### Computed values of electron affinity, surface energy and band gap across films with (11-20) faces that contain sulfur

The following table contains 9 films with (11-20) faces that contain sulfur. For each, the electron affinity, surface energy and band gap were computed with PBEsol in VASP.

```
crystal	crystal structure	film	electron affinity (eV)	surface energy (J/m²)	band gap (eV)
Ga4CdAs4S(11-20)	R3m	6.0 Å	4.70	0.7	0.464
Mg2Zn2SeS3(11-20)	P3m1	5.9 Å	3.30	0.5	2.713
BaAg2S2(11-20)	P-3m1	6.5 Å	2.79	0.5	1.150
Mg4TeSeS2(11-20)	P3m1	6.3 Å	3.17	0.5	2.568
MgCdTeS(11-20)	R3m	6.5 Å	3.82	0.4	1.914
Mg2TeS(11-20)	P3m1	8.6 Å	3.30	0.3	2.508
GaCuTeS(11-20)	R3m	7.9 Å	4.14	0.3	0.708
AgBiS2(11-20)	R-3m	4.1 Å	3.19	0.2	2.171
Be2CdHgS4(11-20)	P3m1	7.5 Å	4.01	0.1	1.840
```

At the two ends of the range in surface energy are Be2CdHgS4(11-20), with 0.1 J/m², and Ga4CdAs4S(11-20), with 0.7 J/m². The surface energy and the electron affinity do not appear to be related in any systematic way here.